The minimum direct gap and mean nearest-neighbour distance given below for 10 crystals of space group P2_1/c that contain sulfur come from calculations with PBE in VASP 6.6.1.

| crystal | minimum direct gap (eV) | mean nearest-neighbour distance (Å) |
|---|---|---|
| BaSnS2 | 1.70 | 2.74 |
| SnPS3 | 1.89 | 2.19 |
| Li2SO4 | 6.11 | 1.62 |
| LaAgTeS | 0.71 | 2.69 |
| GeS2O6 | 3.04 | 1.61 |
| HfS2 | 1.20 | 2.53 |
| MgBeS4 | 2.15 | 2.21 |
| Na2ZnS2 | 2.30 | 2.52 |
| HfSnS4 | 0.27 | 2.53 |
| CsHSO4 | 5.40 | 1.58 |

Across the table, the mean nearest-neighbour distance ranges from 1.58 Å for CsHSO4 to 2.74 Å for BaSnS2. On the whole, crystals with a larger mean nearest-neighbour distance tend to have a smaller minimum direct gap, although the trend is not without exceptions. A counterexample is BaSnS2, whose mean nearest-neighbour distance (2.74 Å) is larger than that of HfSnS4 (2.53 Å) but whose minimum direct gap (1.70 eV) is larger than the value for HfSnS4 (0.27 eV). The same holds for Na2ZnS2 relative to SnPS3, where the mean nearest-neighbour distance is larger for Na2ZnS2 (2.52 Å versus 2.19 Å) while the minimum direct gap is larger for Na2ZnS2, at 2.30 eV against 1.89 eV. Although the mean nearest-neighbour distance is almost identical for GeS2O6 (1.61 Å) and CsHSO4 (1.58 Å), the minimum direct gap is 3.04 eV for the former and 5.40 eV for the latter.